This table holds gap between filled and empty levels and change in volume per atom for 8 point defects in crystals that contain oxygen, all calculated in VASP 6.6.1 at the r2SCAN level.

\begin{tabular}{lrrrr}
\hline
crystal & crystal structure & defect & gap between filled and empty levels (eV) & change in volume (\%) \\
\hline
Sr2NbAlO6 & Fm-3m & Cl-doped, cell of 40 atoms & 0.000 & 3.559 \\
MgZn2O3 & R3 & Ga-doped, cell of 24 atoms & 0.000 & 1.224 \\
ScTaO4 & P2/c & Nb-doped, cell of 24 atoms & 4.202 & -0.079 \\
Zn3CdO4 & Pm & Y-doped, cell of 32 atoms & 0.000 & 3.301 \\
NaFeO2 & P4\_12\_12 & Mn-doped, cell of 32 atoms & 0.860 & -0.582 \\
TaAlO4 & I4\_1md & Nb-doped, cell of 36 atoms & 2.940 & -0.038 \\
MgCr4CoO8 & F-43m & 12.5\% N & 0.033 & -0.890 \\
ZrHfO4 & Pmn2\_1 & Ti-doped, cell of 24 atoms & 3.101 & -2.498 \\
\hline
\end{tabular}

The table shows gap between filled and empty levels falling as change in volume per atom rises. Crystals with a larger change in volume per atom mostly have a smaller gap between filled and empty levels. Nb-doped ScTaO4 and MgCr4CoO8 with 12.5% N break the pattern. Change in volume per atom: −0.079 % for Nb-doped ScTaO4, −0.890 % for MgCr4CoO8 with 12.5% N. Gap between filled and empty levels: 4.202 eV for Nb-doped ScTaO4, 0.033 eV for MgCr4CoO8 with 12.5% N, so the gap between filled and empty levels of Nb-doped ScTaO4 is larger.